### Results on maximum atomic spin moment, density of states near the Fermi level and work function for films with (010) faces

Calculations with r2SCAN in VASP have now been completed for 6 films with (010) faces, and the table presents the resulting maximum atomic spin moment, density of states near the Fermi level and work function. The structures used here were relaxed beforehand with PBE.

| crystal | crystal structure | film | max. spin moment of an atom (μB) | DOS within 0.2 eV of the Fermi level (states/eV per atom) | work function (eV) |
|---|---|---|---|---|---|
| TiVO4(010) | Cmmm | 9.9 Å | 1.4 | 0.26 | 5.8 |
| MoGeO4(010) | Cmmm | 6.7 Å | 1.5 | 0.29 | 5.5 |
| CoNiCu(010) | Imm2 | 3.6 Å | 2.0 | 0.66 | 4.7 |
| Fe3CoNi2(010) | C2/m | 3.6 Å | 3.2 | 1.01 | 4.6 |
| Cr2AsP(010) | – | 7 Å, P at the surface | 3.3 | 0.38 | 4.8 |
| NbMnP(010) | Pnma | 5.4 Å | 3.5 | 0.72 | 4.3 |

Of the crystals in the table, Fe3CoNi2(010) has the highest density of states near the Fermi level, at 1.01 states/eV per atom, and TiVO4(010) the lowest, at 0.26 states/eV per atom. A higher density of states near the Fermi level is, for the most part, accompanied by a smaller work function. The comparison of Fe3CoNi2(010) with NbMnP(010) runs against this tendency. Although the density of states near the Fermi level of Fe3CoNi2(010) is higher, at 1.01 states/eV per atom compared with 0.72 states/eV per atom, its work function of 4.6 eV is larger than the 4.3 eV of NbMnP(010).